Comparing mean nearest-neighbour distance and energy above the bulk in sheets that contain selenium

What the table holds is the mean nearest-neighbour distance and energy above the bulk of 14 sheets that contain selenium, and every value comes from a SevenNet-l3i5+D3(BJ) calculation run in SevenNet 0.13.0.

| crystal | form | mean nearest-neighbour distance (Å) | energy above the bulk (J/m²) |
|---|---|---|---|
| In6TeSe4S | 2 layers | 2.65 | 0.264 |
| GaIn5Se6 | 2 layers | 2.61 | 0.284 |
| Th2SeS5 | single layer | 2.52 | 0.317 |
| GaSe | 3 layers | 2.46 | 0.320 |
| SnSeS | single layer | 2.63 | 0.334 |
| ZrHfSeS5 | single layer | 2.38 | 0.339 |
| HfSn3Se8 | 2 layers | 2.70 | 0.353 |
| ZnSnSe2 | 2 layers | 2.55 | 0.378 |
| BiSbSe3 | 3 layers | 2.87 | 0.410 |
| ZrHfSe2S2 | 2 layers | 2.59 | 0.438 |
| ZrSe2 | 4 layers | 2.69 | 0.464 |
| Mo3Se2S4 | single layer | 2.44 | 0.521 |
| WSe2 | single layer | 2.54 | 0.576 |
| Sb4Se3S3 | single layer | 2.58 | 0.586 |

If we look down the energy above the bulk column, Sb4Se3S3 has the highest energy above the bulk, 0.586 J/m², while In6TeSe4S has the lowest energy above the bulk, 0.264 J/m². Sorting these crystals by mean nearest-neighbour distance tells us nothing clear about their energy above the bulk. In mean nearest-neighbour distance, ZrHfSe2S2 and Sb4Se3S3 are almost level, 2.59 Å against 2.58 Å. In energy above the bulk they are clearly apart, 0.438 J/m² against 0.586 J/m².